# Silver vacancies, density of states near the Fermi level, maximum shift of a host atom and defect formation energy

Here are density of states near the Fermi level, maximum shift of a host atom and defect formation energy for 8 silver vacancies. All values come from r2SCAN calculations run in the unnamed plane-wave code.

| crystal | crystal structure | defect | DOS within 0.4 eV of the Fermi level (states/eV per atom) | max. shift of a host atom (Å) | defect formation energy (eV) |
|---|---|---|---|---|---|
| CaAg | CsCl type | Ag vacancy, cell of 31 atoms | 0.64 | 0.031 | 0.2 |
| AgAu7 | Fm-3m | Ag vacancy, cell of 31 atoms | 0.27 | 0.047 | 0.6 |
| CuAg11Sn4 | Fmm2 | Ag vacancy (site 4 of 5), cell of 31 atoms | 0.28 | 0.059 | 0.3 |
| InAg6Sn | P4/mmm | Ag vacancy (site 1 of 2), cell of 31 atoms | 0.33 | 0.073 | 0.5 |
| Nb3Ag | P2/m | Ag vacancy, cell of 31 atoms | 0.85 | 0.191 | 2.3 |
| RbAgF3 | cubic perovskite | Ag vacancy, cell of 34 atoms | 0.24 | 0.228 | 2.1 |
| Ag4SnBi | F-43m | Ag vacancy, cell of 23 atoms | 0.35 | 0.332 | 0.5 |
| Cu3Ag3Sn2 | Pm | Ag vacancy (site 2 of 3), cell of 31 atoms | 0.27 | 0.431 | 0.2 |

Of all crystals in the table, the Ag vacancy in Cu3Ag3Sn2 has the largest maximum shift of a host atom (0.431 Å) and the Ag vacancy in CaAg the smallest maximum shift of a host atom (0.031 Å). Knowing the maximum shift of a host atom here doesn't tell you much about the density of states near the Fermi level.